Calculated distance to the site's neighbours and change in volume per atom of point defects in crystals that contain tin

We consider here 16 point defects in crystals that contain tin, whose distance to the site's neighbours and change in volume per atom were computed with r2SCAN in the unnamed code and are listed in the table that follows.

| crystal | crystal structure | defect | mean distance to neighbours (Å) | change in volume (%) |
|---|---|---|---|---|
| Si8Ge3Sn | Cm | In-doped, cell of 24 atoms | 2.56 | 2.3 |
| Pt2Si3Sn2C3 | P3m1 | N-doped, cell of 40 atoms | 1.77 | −0.4 |
| Si2Ge2Sn | R3m | P-doped, cell of 30 atoms | 2.53 | 0.6 |
| InSn | CsCl type | Al-doped, cell of 32 atoms | 2.94 | −0.3 |
| La5Sn3 | P6_3/mcm | 16.7% Ga | 3.53 | −1.1 |
| Si5Ge3SnC3 | Cm | As-doped, cell of 24 atoms | 2.36 | −0.2 |
| ZnAg2SnS4 | I-42m | Te-doped, cell of 32 atoms | 2.74 | 2.0 |
| Cd2Sn2Sb3P | C2 | 12.5% Bi | 2.99 | 2.4 |
| MgSnO3 | R-3 | 12.5% Al | 1.94 | −1.8 |
| SiGe3Sn2 | P3m1 | Sb-doped, cell of 36 atoms | 2.80 | 0.3 |
| SnC | P6_3mc | 25% V, +0.8% biaxial strain in the (0001) plane | 2.07 | −4.9 |
| Ti2Sn | P6_3/mmc | 6.25% Sb | 2.92 | −0.1 |
| Na3Sn | I4/mmm | Bi-doped, cell of 32 atoms | 3.39 | 0.2 |
| Si7SnC8 | P3m1 | 14.3% In | 2.18 | 6.1 |
| Ge2SnO6 | C2/c | Bi-doped, cell of 36 atoms | 2.25 | 1.8 |
| Cu2ZnSnS4 | I-4 | Ru-doped, cell of 32 atoms | 2.26 | −2.3 |

At 6.1 %, the change in volume per atom of Si7SnC8 with 14.3% In is the largest in the table, whereas that of SnC with 25% V, at −4.9 %, is the smallest. As far as these crystals are concerned, the change in volume per atom and the distance to the site's neighbours seem to vary independently.